The following table holds calculated formation energy, lattice parameter c and density for 11 crystals of space group C2. The calculations used vdW-DF-C09 and were run in SIESTA.

| crystal | formation energy (eV/atom) | c (Å) | density (g/cm³) |
|---|---|---|---|
| Si2CO6 | -2.202 | 5.05 | 3.05 |
| Al2Cu2SeS3 | -0.884 | 5.37 | 3.85 |
| TiGe4SnO12 | -1.863 | 5.58 | 4.53 |
| Ga2Cu2SeS3 | -0.654 | 5.40 | 4.71 |
| Sc2BiSbS4 | -1.431 | 6.30 | 4.78 |
| TiNiP2Se6 | -0.323 | 6.82 | 4.80 |
| NiGeP2Se6 | -0.100 | 6.82 | 4.84 |
| NiSnP2Se6 | -0.127 | 6.82 | 4.97 |
| In2Cu2SeS3 | -0.557 | 5.58 | 5.02 |
| ZnGe2SnO7 | -1.646 | 4.96 | 5.35 |
| CdGe2SnO7 | -1.609 | 4.90 | 5.63 |

Crystals with a larger lattice parameter c tend to have a higher formation energy as well, though not without exception. Compare TiGe4SnO12 and Al2Cu2SeS3: the first has the larger lattice parameter c, 5.58 Å against 5.37 Å, but its formation energy is lower, -1.863 eV/atom against -0.884 eV/atom.

Along Al2Cu2SeS3 5.37 Å, Ga2Cu2SeS3 5.40 Å, In2Cu2SeS3 5.58 Å, where a single element moves down its group, the lattice parameter c grows at every step. Among the crystals, 3 contain phosphorus. Their lattice parameters c average 6.82 Å, those of the others 5.39 Å.